**Calculated mean nearest-neighbour distance and surface energy of films with (001) faces**

The following table gives mean nearest-neighbour distance and surface energy for 13 films with (001) faces. The values were obtained with PET-OMAD-S, as implemented in UPET 0.3.1.

| crystal | crystal structure | film | mean nearest-neighbour distance (Å) | surface energy (J/m²) |
|---|---|---|---|---|
| OsSe2(001) | Pa-3 | 8.9 Å | 2.390 | 1.2 |
| NbPdSi(001) | Pnma | 11.1 Å | 2.492 | 2.3 |
| Cu6Ag(001) | C2/m | 17.2 Å | 2.499 | 2.1 |
| ZrSi2(001) | Cmcm | 7.4 Å | 2.516 | 1.7 |
| AlPt(001) | P2_13 | 9.7 Å | 2.535 | 1.6 |
| ZrPtSi(001) | Pnma | 7.6 Å | 2.539 | 2.4 |
| W2Mo5(001) | C2/m | 15.7 Å | 2.633 | 3.4 |
| In3Ru(001) | P4_2/mnm | 10.8 Å | 2.649 | 1.4 |
| Pb3SeS2(001) | Immm | 12.7 Å | 2.799 | 0.4 |
| ScSb(001) | rock salt | 8.8 Å | 2.850 | 0.6 |
| Te(001) | Pm-3m | 16.0 Å | 3.064 | 0.2 |
| PbTe(001) | rock salt | 9.7 Å | 3.138 | 0.2 |
| NaIn(001) | Fd-3m | 7.4 Å | 3.181 | 0.5 |

As a tendency, the surface energy is lower for the crystals with a larger mean nearest-neighbour distance. W2Mo5(001) and OsSe2(001) run against this tendency. The mean nearest-neighbour distance is 2.633 Å for W2Mo5(001) and 2.390 Å for OsSe2(001), but the surface energy of W2Mo5(001), 3.4 J/m², is higher than that of OsSe2(001), 1.2 J/m². Of the crystals in the table, 3 contain silicon. Their mean surface energy is 2.1 J/m², while the others average 1.2 J/m². W2Mo5(001) and In3Ru(001) have almost the same mean nearest-neighbour distance (2.633 Å and 2.649 Å) but clearly different surface energy (3.4 J/m² and 1.4 J/m²).